Calculated ionisation energy, band gap and electron affinity of films with (101) faces

The table lists the ionisation energy, band gap and electron affinity of 6 films with (101) faces, calculated with HISS in the unnamed code. The structures used in these calculations had previously been relaxed with HSE06.

| crystal | crystal structure | film | ionisation energy (eV) | band gap (eV) | electron affinity (eV) |
|---|---|---|---|---|---|
| CaWO4(101) | I4_1/a | 4.7 Å | 9.01 | 7.4 | 1.601 |
| CaMoO4(101) | I4_1/a | 14.2 Å | 7.95 | 5.9 | 2.007 |
| BeO(101) | P4_2/mnm | 9.3 Å | 9.09 | 8.0 | 1.087 |
| SrB2C2(101) | I4/mcm | 8.9 Å | 4.18 | 1.4 | 2.760 |
| ScVO4(101) | I4_1/a | 13.2 Å | 8.20 | 4.9 | 3.266 |
| GeO2(101) | P4_12_12 | 12.3 Å | 10.44 | 6.1 | 4.288 |

The band gap ranges from 1.4 eV for SrB2C2(101) to 8.0 eV for BeO(101). The band gap tends to increase with the ionisation energy: crystals whose ionisation energy is higher mostly have a larger band gap. Compared with CaMoO4(101), ScVO4(101) has a higher ionisation energy (8.20 eV against 7.95 eV) and nevertheless a smaller band gap (4.9 eV against 5.9 eV).